Runs with r2SCAN in VASP give the volume per atom and density of 11 crystals of space group Cmcm shown below.

| crystal | volume per atom (Å³) | density (g/cm³) |
|---|---|---|
| Na2CrO4 | 13.5 | 2.836 |
| Al2Ga | 16.2 | 4.219 |
| Na2PdAs2 | 22.7 | 4.426 |
| Sr2AuP | 31.4 | 5.328 |
| BaAsF | 24.0 | 5.341 |
| CsAuSe | 36.9 | 6.134 |
| NbSi | 15.3 | 6.559 |
| YBi2 | 29.8 | 9.427 |
| HfSi | 16.8 | 10.190 |
| TaB | 11.3 | 14.143 |
| Ta3Ru | 16.9 | 15.833 |

The volume per atom and the density show no clear relation here. The mean atomic mass in u, divided by the volume per atom in Å³, gives the density once multiplied by 1.6605. The result is in g/cm³. With almost equal volumes per atom (16.8 Å³ and 16.9 Å³), HfSi and Ta3Ru still differ clearly in density: 10.190 g/cm³ against 15.833 g/cm³.